For this report I calculated the defect formation energy and maximum gap near the Fermi level of 7 point defects in crystals that contain carbon, using PBEsol in Quantum ESPRESSO 7.5, and the results are gathered in the table below.

```
crystal	crystal structure	defect	defect formation energy (eV)	max. gap near the Fermi level (eV)
TiSiC2	P6_3mc	C-on-Si antisite, cell of 32 atoms	4.71	0.7
Si3SnC4	P-43m	Si-on-C antisite, cell of 32 atoms	2.82	0.9
Si2CN4	Aea2	N-on-C antisite, cell of 28 atoms	2.55	1.2
Si4SnC5	P3m1	Sn-on-Si antisite (site 4 of 4), cell of 30 atoms	2.27	0.6
TiSi4C5	R3m	Ti-on-Si antisite (site 2 of 4), cell of 40 atoms	1.19	1.1
SiC5	P3m1	C vacancy (site 1 of 5), +0.75% biaxial strain in the (0001) plane, cell of 53 atoms	0.72	0.3
GeSiC2	P3m1	Si-on-Ge antisite (site 1 of 2), −1% biaxial strain in the (0001) plane, cell of 32 atoms	-1.39	1.6
```

Knowing the maximum gap near the Fermi level of a crystal in this table does not say much about its defect formation energy. Looking at the maximum gap near the Fermi level, the two ends of the range are the Si-on-Ge antisite in GeSiC2 at 1.6 eV and the C vacancy in SiC5 at 0.3 eV. The defect energies are for neutral defects, with atoms exchanged with the pure elements.